What follows is a table of band gap, electron affinity and ionisation energy for 16 films that contain iodine, all of it calculated with HSE06 in VASP. All structures were first relaxed with PBE, and the calculations start from those.

| crystal | crystal structure | film | band gap (eV) | electron affinity (eV) | ionisation energy (eV) |
|---|---|---|---|---|---|
| CsI3(001) | Pnma | 5.2 Å | 3.03 | 3.8 | 6.8 |
| Na3I2Cl(11-20) | P-3m1 | 4.4 Å | 4.63 | 2.1 | 6.7 |
| Li2HIO(001) | Pnma | 13.2 Å | 4.77 | 1.8 | 6.5 |
| Li2ICl(11-20) | R-3m | 6.0 Å | 4.46 | 2.0 | 6.5 |
| Na3ICl2(11-20) | P-3m1 | 8.5 Å | 4.37 | 2.0 | 6.4 |
| BiSeI(010) | Pnma | 8.4 Å | 2.64 | 3.7 | 6.3 |
| Cu2HgI4(101) | I-42m | 16.7 Å | 1.92 | 4.3 | 6.2 |
| ScSnSe2I(100) | I-4m2 | 9.0 Å | 2.08 | 4.1 | 6.2 |
| K2IBr(110) | P4/mmm | 14.8 Å | 4.30 | 1.7 | 6.0 |
| Cs2RbTlI4(11-20) | – | 11 Å, Tl at the surface | 4.34 | 1.6 | 6.0 |
| TlI(001) | rock salt | 3.6 Å | 3.52 | 2.3 | 5.8 |
| Cu3I2Br(100) | Imm2 | 8.5 Å | 2.95 | 2.8 | 5.8 |
| Mg2AsI(11-20) | R3m | 4.4 Å | 2.57 | 3.1 | 5.7 |
| CuI(10-10) | wurtzite | 14.9 Å | 2.78 | 2.9 | 5.7 |
| CsI(110) | CsCl type | 9.9 Å | 4.19 | 1.4 | 5.6 |
| Hg2As3I(001) | C2/c | 4.2 Å | 1.97 | 3.5 | 5.5 |

Crystals with a larger electron affinity mostly turn out to have a smaller band gap. The rule does not hold for Na3I2Cl(11-20) compared with CsI(110). Its electron affinity is larger (2.1 eV versus 1.4 eV), but its band gap is larger (4.63 eV versus 4.19 eV). CsI3(001) and Mg2AsI(11-20) also go against the trend. With 3.8 eV, the electron affinity of CsI3(001) is larger than the 3.1 eV of Mg2AsI(11-20), but its band gap is larger, at 3.03 eV compared with 2.57 eV.